### Calculated density of states near the Fermi level and work function of films with (010) faces

Calculated with r2SCAN in the unnamed plane-wave code, the density of states near the Fermi level and work function of 9 films with (010) faces are collected in the table below. Relaxation of the crystal structures had been done beforehand with PBE.

| crystal | crystal structure | film | DOS within 0.2 eV of the Fermi level (states/eV per atom) | work function (eV) |
|---|---|---|---|---|
| HfNbN2(010) | C2/m | 6.1 Å | 0.510 | 3.980 |
| HfNbAl6(010) | C2/m | 9.7 Å | 0.478 | 4.321 |
| Fe3Co(010) | Cmmm | 6.0 Å | 0.686 | 4.878 |
| Ta2Mo3(010) | Fmmm | 6.9 Å | 0.960 | 4.806 |
| MnCuAs(010) | Pnma | 7.4 Å | 0.572 | 4.362 |
| CrSb2(010) | Pnnm | 3.4 Å | 0.658 | 4.778 |
| HfWO4(010) | Cmmm | 10.5 Å | 0.622 | 3.213 |
| HfTiMo2C4(010) | C2/m | 6.2 Å | 0.509 | 3.877 |
| TiNbGe4(010) | Amm2 | 3.7 Å | 0.558 | 4.641 |

The largest work function in the table belongs to Fe3Co(010) (4.878 eV), the smallest to HfWO4(010) (3.213 eV). Taken over the whole table, a higher density of states near the Fermi level is mostly found together with a larger work function. Compare HfNbAl6(010) and HfWO4(010). Although the work function of HfNbAl6(010) is larger (4.321 eV against 3.213 eV), its density of states near the Fermi level (0.478 states/eV per atom) is lower than the 0.622 states/eV per atom of HfWO4(010). Consider Ta2Mo3(010) and CrSb2(010): the work functions are nearly equal, 4.806 eV and 4.778 eV, but the densities of states near the Fermi level are 0.960 states/eV per atom and 0.658 states/eV per atom.